## Films that contain sulfur: band gap, ionisation energy and electron affinity

For 12 films that contain sulfur, the table gives the band gap, ionisation energy and electron affinity. The calculations used HSEsol as implemented in VASP. Before these calculations, the structures were relaxed with PBE.

```
crystal	crystal structure	film	band gap (eV)	ionisation energy (eV)	electron affinity (eV)
SnPb4SeS4(100)	I4mm	4.3 Å	2.220	5.29	3.07
Al2CS(11-20)	R3m	6.9 Å	1.879	5.38	3.50
Cu2SnS3(010)	Cc	17.4 Å	0.737	5.69	4.95
Hg2SeS(11-20)	P3m1	8.7 Å	1.565	6.25	4.68
CdHgSeS(11-20)	P3m1	8.6 Å	1.933	6.38	4.44
Zn3Se2S(10-10)	P6_3mc	3.4 Å	3.331	6.44	3.11
AuPS4(100)	I-4	13.1 Å	1.199	6.48	5.28
Zn2SeS(10-10)	P6_3mc	3.4 Å	3.304	6.49	3.18
Li4SiGeS6(010)	Cm	5.9 Å	3.470	6.53	3.06
ZnS(10-10)	P6_3mc	16.7 Å	2.856	6.54	3.69
CdS(110)	zinc blende	12.4 Å	2.359	6.70	4.34
Al2S3(10-11)	R-3c	7.5 Å	3.611	7.54	3.93
```

Al2S3(10-11) has the largest band gap, at 3.611 eV, and Cu2SnS3(010) the smallest, at 0.737 eV. There is a tendency for the band gap to decrease as the electron affinity increases. An exception is Al2S3(10-11). Its electron affinity is larger than that of SnPb4SeS4(100) (3.93 eV against 3.07 eV), but its band gap is larger: 3.611 eV against 2.220 eV. The 3 crystals that contain zinc have a mean band gap of 3.164 eV. The others have a mean of 2.108 eV. SnPb4SeS4(100) and Li4SiGeS6(010) have nearly the same electron affinity, 3.07 eV and 3.06 eV. Their band gaps differ clearly, 2.220 eV against 3.470 eV.